### Table of density of states near the Fermi level and work function for films with (11-20) faces

The values of density of states near the Fermi level and work function shown here for 17 films with (11-20) faces come from PBE calculations carried out in CP2K 2026.2. The crystal structures were relaxed beforehand with PBEsol.

\begin{tabular}{lrrrr}
\hline
crystal & crystal structure & film & DOS within 0.2 eV of the Fermi level (states/eV per atom) & work function (eV) \\
\hline
WMoN2(11-20) & P-6m2 & 4.3 Å & 0.62 & 4.2 \\
BaZrPI(11-20) & R3m & 8.1 Å & 0.63 & 2.2 \\
TaNbN2(11-20) & P-6m2 & 8.9 Å & 0.36 & 4.0 \\
AlNiCu(11-20) & P3m1 & 6.6 Å & 0.79 & 4.5 \\
TaNbCN(11-20) & R3m & 9.4 Å & 0.45 & 3.9 \\
Ti2N(11-20) & R-3m & 6.0 Å & 1.03 & 3.1 \\
CoNiSi2Ge2(11-20) & R-3m & 5.8 Å & 0.64 & 4.6 \\
Zr2Hf2CN3(11-20) & R3m & 4.8 Å & 0.54 & 3.3 \\
ZrHfC2(11-20) & R-3m & 4.9 Å & 0.47 & 3.6 \\
Al2Ni(11-20) & CdI2 type & 7.0 Å & 0.59 & 4.4 \\
Ag(11-20) & hcp & 8.6 Å & 0.26 & 4.2 \\
VN(11-20) & WC type & 5.4 Å & 0.76 & 4.0 \\
GaCuPtAs(11-20) & P3m1 & 5.7 Å & 0.32 & 4.7 \\
SiGe5C2(11-20) & P3m1 & 5.4 Å & 0.43 & 4.6 \\
FePt(11-20) & R-3m & 5.4 Å & 0.91 & 4.5 \\
VWCN(11-20) & R3m & 9.0 Å & 0.56 & 4.4 \\
RuMo(11-20) & WC type & 5.5 Å & 1.14 & 4.4 \\
\hline
\end{tabular}

Across these crystals, the work function and the density of states near the Fermi level do not appear to be related in any obvious way. The density of states near the Fermi level ranges from 0.26 states/eV per atom for Ag(11-20) up to 1.14 states/eV per atom for RuMo(11-20).